**Calculated values of formation energy, density and volume per atom across crystals that contain iridium**

Using LDA as implemented in SIESTA, we computed the formation energy, density and volume per atom of 11 crystals that contain iridium. The table below summarizes these values. No calculation is needed for the mean atomic mass, which follows from the formula of each crystal.

```
crystal,structure,mean atomic mass (u),formation energy (eV/atom),density (g/cm³),volume per atom (Å³)
Ta2IrW,Heusler,184.49,-0.32,19.372,15.81
NiAgIr2,P4/mmm,137.75,0.44,16.944,13.50
Pd3Ir,Cu3Au type,127.87,0.13,15.233,13.94
PdIrGe,P6_3/mmc,123.76,-0.11,14.548,14.13
Ir3WO8,P2/m,74.04,-1.53,11.724,10.49
HfNiIrSi2,Cccm,97.11,-0.86,11.561,13.95
AlCuIr,half-Heusler,94.25,0.09,10.742,14.57
Al4NiAgIr2,Cmmm,82.37,-0.65,10.289,13.29
VIrSi2,Pmc2_1,74.83,-0.43,9.544,13.02
Al4Ni2AgIr,P4/mmm,65.68,-0.57,8.501,12.83
Ca2IrO4,Cmce,48.05,-2.57,6.625,12.04
```

- Crystals with a higher density tend to have a higher mean atomic mass as well.
- An exception is Ir3WO8: its density is higher than that of AlCuIr (11.724 g/cm³ against 10.742 g/cm³), yet its mean atomic mass is lower (74.04 u against 94.25 u).
- In AlCuIr the volume per atom is 14.57 Å³, while in Ir3WO8 it is 10.49 Å³. This difference accounts for the lower density of AlCuIr, even though its atoms are heavier.
- The 3 crystals that contain aluminium have a mean density of 9.844 g/cm³, while the others average 13.194 g/cm³.
- Among these crystals, Ta2IrW has the highest density at 19.372 g/cm³, while Ca2IrO4 has the lowest at 6.625 g/cm³.